## Crystals that contain nickel, calculated longitudinal speed of sound, Young's modulus, density of states near the Fermi level and density

This entry records longitudinal speed of sound, Young's modulus, density of states near the Fermi level and density for 14 crystals that contain nickel. None of the values are measured: each comes from an r2SCAN calculation in VASP.

```
crystal              longitudinal speed of sound (km/s)  Young's modulus (GPa)  DOS within 0.2 eV of the Fermi level (states/eV per atom)  density (g/cm³)
NiSi (Pmmn)                                        6.72                    205                                                       0.26             6.37
NbAl5Ni2 (I4/mmm)                                  7.33                    241                                                       0.26             5.21
NiB (Cmcm)                                         7.75                    318                                                       0.27             7.31
NiSi (P2_13)                                       6.38                    128                                                       0.31             6.47
Al4Ni3Ag (P4/mmm)                                  6.28                    182                                                       0.31             6.36
Al2NiRu (Heusler)                                  6.86                    257                                                       0.39             7.09
AlNiCuIr (Pmmm)                                    5.43                    233                                                       0.43            11.48
YNi2 (cubic Laves)                                 5.06                    131                                                       0.49             7.58
Ni2AgGe (Heusler)                                  4.35                     28                                                       0.55             9.58
AlNi3 (Cu3Au type)                                 6.59                    257                                                       0.58             7.69
Ni3Sb (Cu3Au type)                                 5.30                    178                                                       0.84             9.81
CaNi2 (cubic Laves)                                5.25                    114                                                       0.86             5.79
Ni7Cu (Fm-3m)                                      6.06                    252                                                       1.10             9.28
NiPd (P4/mmm)                                      5.33                    205                                                       1.29            10.60
```

Longitudinal speed of sound and Young's modulus broadly go together here: a higher longitudinal speed of sound usually comes with a higher Young's modulus. It does not hold for NiSi (P2_13) against NiPd: longitudinal speed of sound 6.38 km/s against 5.33 km/s, but Young's modulus 128 GPa against 205 GPa, so the Young's modulus of NiSi (P2_13) is lower. The highest longitudinal speed of sound in the table belongs to NiB (7.75 km/s), and the lowest to Ni2AgGe (4.35 km/s).